This table collects calculated band gaps for 13 crystals that contain oxygen, obtained with SCAN as implemented in GPAW. With PBEsol, the crystal structures had been relaxed prior to the calculations reported here. From the formula alone follows the mean atomic mass, so this column is not a calculated result. Whether every crystal listed here can actually be made is not something these calculations reveal, and some are known only on paper.

| crystal | structure | band gap (eV) | mean atomic mass (u) |
|---|---|---|---|
| Mg3ZnO4 | P-6m2 | 2.9 | 25.29 |
| GaInO3 | R3c | 2.3 | 46.51 |
| VO2 | P4_2/mnm | 0.0 | 27.65 |
| LuYAl2O6 | I-42m | 4.3 | 41.38 |
| Li4GeO4 | P-1 | 4.6 | 18.27 |
| SiO2 | fluorite | 2.6 | 20.03 |
| ScInCu2O4 | P-3m1 | 1.0 | 43.86 |
| GaCuSeO | P3m1 | 0.0 | 57.06 |
| LuYO3 | P3m1 | 4.7 | 62.37 |
| LaYO3 | P3m1 | 4.5 | 55.16 |
| K3GaO3 | C2/m | 3.3 | 33.57 |
| Zr2NbO6 | I4/mmm | 0.0 | 41.26 |
| KLaZrNbO6 | F-43m | 0.0 | 45.81 |

In this set of crystals, the mean atomic mass does not follow the band gap in any clear way. Taking only the 3 crystals that contain yttrium, the mean band gap comes to 4.5 eV. The remaining crystals give 1.7 eV.